Mean nearest-neighbour distance, band gap and electron affinity of single layers that contain sulfur: Calculated Values

For 17 single layers that contain sulfur, the mean nearest-neighbour distance, band gap and electron affinity were calculated with r2SCAN using the unnamed plane-wave code, and the table gives the results.

| crystal | mean nearest-neighbour distance (Å) | band gap (eV) | electron affinity (eV) |
|---|---|---|---|
| BiSbTeS2 | 2.81 | 1.4 | 4.8 |
| Sc6Te4Se4S | 2.74 | 0.8 | 5.0 |
| In4Te2SeS | 2.66 | 1.7 | 4.2 |
| PbS | 2.66 | 2.1 | 2.5 |
| Zr4TeSe3S4 | 2.63 | 0.6 | 5.3 |
| Hf2TeSeS2 | 2.62 | 0.4 | 4.8 |
| BaBiS2F | 2.62 | 1.3 | 4.3 |
| Hf2SeS3 | 2.56 | 1.3 | 5.1 |
| Zr3HfS8 | 2.56 | 1.6 | 5.2 |
| HfSnS4 | 2.55 | 0.7 | 6.2 |
| BaCaBi2S4F2 | 2.52 | 1.2 | 4.2 |
| GePbS2 | 2.49 | 1.7 | 2.9 |
| TiS2 | 2.42 | 0.3 | 5.8 |
| Ti2PtSe3S3 | 2.41 | 0.4 | 5.3 |
| MoS2 | 2.41 | 1.7 | 4.4 |
| ZrS3 | 2.34 | 1.5 | 4.8 |
| TiS3 | 2.24 | 0.5 | 5.0 |

The electron affinity ranges from 2.5 eV for PbS to 6.2 eV for HfSnS4. In most pairs, the crystal with the larger band gap has the smaller electron affinity.

Compare Zr3HfS8 with Hf2TeSeS2: the band gap is 1.6 eV against 0.4 eV, while the electron affinity is 5.2 eV against 4.8 eV, so Zr3HfS8 has the larger electron affinity despite the larger band gap. Of the crystals listed, 4 contain hafnium. Their mean electron affinity is 5.3 eV, while that of the others is 4.5 eV.